# Computed density and formation energy for crystals of space group Pm that contain selenium

Using VASP 6.6.1 and rev-vdW-DF2, we obtained the density and formation energy of 8 crystals of space group Pm that contain selenium, listed in the table that follows.

| crystal | density (g/cm³) | formation energy (eV/atom) |
|---|---|---|
| Mo4Te2Se3S3 | 6.46 | -0.691 |
| HfPtSe2S2 | 7.63 | -0.917 |
| Ge2Pb2Te2SeS | 6.72 | -0.275 |
| VSnSe2S2 | 4.94 | -0.566 |
| W3MoSe4S4 | 7.84 | -0.782 |
| GeSnTeSe | 5.96 | -0.244 |
| Pt2Mo2Te3Se4S | 8.02 | -0.243 |
| Cd2Ge2Te2SeS | 6.06 | -0.271 |

Pt2Mo2Te3Se4S has the highest formation energy in the table, at -0.243 eV/atom, and HfPtSe2S2 has the lowest formation energy, at -0.917 eV/atom. The formation energy and the density vary largely independently of each other across the table. For GeSnTeSe and Pt2Mo2Te3Se4S the formation energy is nearly the same, -0.244 eV/atom and -0.243 eV/atom, whereas the density differs clearly: 5.96 g/cm³ for GeSnTeSe and 8.02 g/cm³ for Pt2Mo2Te3Se4S.